Crystals that contain tungsten and their volume per atom and formation energy

The table below lists the volume per atom and formation energy of 11 crystals that contain tungsten, as calculated with MS-B86bl in VASP 6.6.1.

```
crystal	structure	volume per atom (Å³)	formation energy (eV/atom)
Ta4W5	P-3m1	16.50	-0.113
TaW	Fd-3m	16.58	-0.072
NbW2Si6	C222	13.72	-0.340
W5Mo4	P-3m1	15.68	-0.012
VW	Fd-3m	14.55	-0.108
Al4W5	P-3m1	15.34	0.162
HfTaWC3	Imm2	11.17	-0.453
TiW	Fd-3m	15.99	-0.021
WMo	Fd-3m	15.70	-0.010
Ti4W5	P-3m1	15.92	0.026
Nb4W5	P-3m1	16.55	-0.071
```

- The formation energy is highest for Al4W5, at 0.162 eV/atom, and lowest for HfTaWC3, at −0.453 eV/atom.
- Knowing the formation energy of a crystal in this table does not allow a reliable estimate of its volume per atom.
- A mean formation energy of −0.213 eV/atom is found for the 3 crystals that contain tantalum, compared with −0.047 eV/atom for the rest.